## Results of a calculation of minimum direct gap and transverse speed of sound for crystals of space group C2/c

In a series of VASP calculations with PBEsol, the minimum direct gap and transverse speed of sound were determined for 9 crystals of space group C2/c, and the table summarizes the outcome.

| crystal | minimum direct gap (eV) | transverse speed of sound (km/s) |
|---|---|---|
| NiP2 | 0.3 | 3.90 |
| CsLuC2O6 | 4.6 | 2.23 |
| AlInS2 | 0.8 | 1.78 |
| Sc2AlN3 | 1.5 | 6.15 |
| YNbO4 | 3.7 | 3.49 |
| CaCdSi2O6 | 3.8 | 3.08 |
| BiO2 | 1.3 | 2.17 |
| NbAlO4 | 2.8 | 4.27 |
| NiAs2 | 0.5 | 2.73 |

Sorting the crystals by minimum direct gap does not bring their transverse speed of sound into any recognizable order. The calculated transverse speed of sound reaches its largest value for Sc2AlN3, namely 6.15 km/s, and its smallest for AlInS2, namely 1.78 km/s.